The table below lists the Fermi velocity, mean nearest-neighbour distance and density of states near the Fermi level of 16 crystals that contain rhenium. I calculated all values with r2SCAN in VASP.

```
crystal	mean Fermi velocity (×10⁵ m/s)	mean nearest-neighbour distance (Å)	DOS within 0.2 eV of the Fermi level (states/eV per atom)
ReW (Cmmm)	7.432	2.70	0.751
ReW3 (R-3m)	6.937	2.72	0.644
AgRe2 (Fmmm)	6.921	2.62	0.586
NbRe2Mo (C2/m)	6.535	2.72	0.686
ReW3 (P4/mmm)	5.748	2.73	0.596
ReMo3 (P4/mmm)	5.547	2.72	0.798
NbRe3 (Cmmm)	5.463	2.69	0.907
NbRe2 (CdI2 type)	5.409	2.71	0.776
Co2ReGe (Heusler)	5.151	2.54	0.346
GaCuRe2 (P4/mmm)	4.978	2.58	0.688
GaAuRe2 (P4/mmm)	4.765	2.64	0.745
GaHgRe2 (P4/mmm)	4.698	2.66	0.899
GaAgRe2 (P4/mmm)	4.563	2.63	0.848
InAgRe2 (P4/mmm)	4.223	2.74	1.011
V3Re (P4/mmm)	3.917	2.60	1.071
Cr3Re (P4/mmm)	3.783	2.51	0.991
```

Crystals with a higher density of states near the Fermi level mostly turn out to have a lower Fermi velocity. The rule does not hold for ReW compared with Co2ReGe. Its density of states near the Fermi level is higher (0.751 states/eV per atom versus 0.346 states/eV per atom), but its Fermi velocity is higher (7.432 ×10⁵ m/s versus 5.151 ×10⁵ m/s). Likewise, ReMo3 has a higher density of states near the Fermi level than GaCuRe2 (0.798 states/eV per atom and 0.688 states/eV per atom), while the Fermi velocity of ReMo3, 5.547 ×10⁵ m/s, is higher than the 4.978 ×10⁵ m/s of GaCuRe2. For NbRe2Mo and GaCuRe2, the densities of states near the Fermi level of 0.686 states/eV per atom and 0.688 states/eV per atom are practically the same, while the Fermi velocities of 6.535 ×10⁵ m/s and 4.978 ×10⁵ m/s differ clearly.